Below you will find 9 crystals of space group Cmmm. Their mean nearest-neighbour distance, density and band gap were computed with PBE+D3(BJ) in VASP 6.6.1. Unlike the other columns, the mean atomic mass is taken from the formula and not from the calculations. With PBE+D3(BJ), calculated band gaps tend to come out smaller than measured ones.

| crystal | mean atomic mass (u) | mean nearest-neighbour distance (Å) | density (g/cm³) | band gap (eV) |
|---|---|---|---|---|
| HfCl2F2 | 57.5 | 2.18 | 3.62 | 3.2 |
| SiGeO4 | 27.5 | 1.82 | 5.19 | 2.7 |
| OsI2Br2 | 120.8 | 2.55 | 7.04 | 0.0 |
| BaS2 | 67.2 | 2.49 | 3.95 | 1.0 |
| Ta2O5 | 63.1 | 1.94 | 7.48 | 2.2 |
| TaBiF8 | 54.2 | 2.02 | 6.45 | 3.1 |
| VF4 | 25.4 | 1.83 | 3.14 | 0.9 |
| OsI2Cl2 | 103.0 | 2.46 | 6.64 | 0.0 |
| Te | 127.6 | 3.15 | 6.77 | 0.0 |

Crystals with a higher density tend to have a higher mean atomic mass as well, though not in every case. Compare SiGeO4 with HfCl2F2: SiGeO4 has a higher density (5.19 g/cm³ versus 3.62 g/cm³), and still its mean atomic mass of 27.5 u is lower than the 57.5 u of HfCl2F2. Density is mean atomic mass over volume per atom, so heavier atoms can be outweighed by a larger volume. That is what happens for HfCl2F2: its volume per atom is 26.342 Å³, against 8.789 Å³ for SiGeO4, and this makes it the less dense crystal. The density ranges from 3.14 g/cm³ for VF4 up to 7.48 g/cm³ for Ta2O5. Taking only the 3 crystals that contain fluorine, the mean density comes to 4.40 g/cm³. The rest of the table gives 6.18 g/cm³.